**Density, volume per atom and band gap of crystals that contain chlorine from calculation**

Below are 10 crystals that contain chlorine. For each one, VASP calculations at the PBEsol level give the density, volume per atom and band gap shown.

| crystal | structure | density (g/cm³) | volume per atom (Å³) | band gap (eV) |
|---|---|---|---|---|
| K5Br2Cl3 | R-3m | 2.4 | 32.308 | 4.51 |
| Li3AgPCl | R3m | 2.8 | 19.592 | 2.02 |
| Rb2NaYCl6 | Fm-3m | 2.8 | 29.476 | 5.01 |
| Na2Ti3Cl8 | R3m | 2.9 | 20.923 | 0.41 |
| Cs2TeICl5 | I4mm | 3.8 | 34.117 | 2.09 |
| Cs2Ag4IBrCl4 | Pm | 4.7 | 30.941 | 2.08 |
| Cs2Pb2Br5Cl | Fmm2 | 4.8 | 38.266 | 1.69 |
| Cu6ICl5 | Cmmm | 5.6 | 16.979 | 0.00 |
| Eu4ClF7 | P-43m | 6.2 | 17.193 | 0.00 |
| PbHCl | P6_3/mmc | 7.1 | 18.979 | 0.00 |

You can see a tendency for the volume per atom to be larger where the band gap is larger. Compare Rb2NaYCl6 and Cs2Pb2Br5Cl: the band gap is 5.01 eV for Rb2NaYCl6 and 1.69 eV for Cs2Pb2Br5Cl, while the volume per atom is 29.476 Å³ and 38.266 Å³. So Rb2NaYCl6 has the larger band gap but a smaller volume per atom. Of all entries, Cs2Pb2Br5Cl shows the largest volume per atom (38.266 Å³) and Cu6ICl5 the smallest (16.979 Å³).

Measured band gaps are usually larger than those that PBEsol gives.